## Crystals that contain fluorine compared by band gaps

Using ABINIT 10.8.3 and LDA, the band gaps were calculated for 8 crystals that contain fluorine, as listed in the table below. Each crystal structure had first been relaxed with PBE, and these calculations build on that. The mean atomic mass needs no calculation, since the formula alone fixes it.

```
crystal,structure,band gap (eV),mean atomic mass (u)
CdF2,fluorite,2.62,50
MgAgF3,cubic perovskite,1.78,38
CsPbF3,cubic perovskite,2.81,79
LiAgF2,I-42d,1.11,38
CsPbF3,Amm2,2.98,79
Ca3MgF8,Cmmm,6.20,25
CuF2,P2_1/c,0.00,34
K4LiGaF8,C2/m,4.51,28
```

The largest band gap belongs to Ca3MgF8, and the smallest to CuF2. The mean atomic mass does not follow the band gap in any clear way here. Keep in mind that LDA usually underestimates band gaps compared with measurement.